### Computed mean nearest-neighbour distance and surface energy across films with (010) faces

For 10 films with (010) faces, the mean nearest-neighbour distance and surface energy were calculated in UPET at the PET-OMat-S level and are listed below.

```
crystal,crystal structure,film,mean nearest-neighbour distance (Å),surface energy (J/m²)
MoSi2C3(010),Imm2,4.8 Å,1.824,1.664
MgZnO2(010),Cm,6.5 Å,1.926,1.123
Si4GeC(010),Imm2,5.4 Å,2.152,1.160
Al2NiAg(010),C2/m,7.1 Å,2.532,1.228
MnFeP2(010),Pmn2_1,15.5 Å,2.261,2.280
NiCu2Pt(010),C2/m,3.9 Å,2.489,1.986
GaInAs2(010),Cm,6.3 Å,2.531,0.505
HfVO4(010),Cmmm,13.2 Å,1.953,0.762
Ta2NbV2C5(010),Immm,4.4 Å,2.093,1.345
ZrHf3CN(010),Amm2,7.5 Å,2.216,1.731
```

Surface energy and mean nearest-neighbour distance do not appear to be related in any clear way here. The highest surface energy in the table belongs to MnFeP2(010) (2.280 J/m²), the lowest to GaInAs2(010) (0.505 J/m²).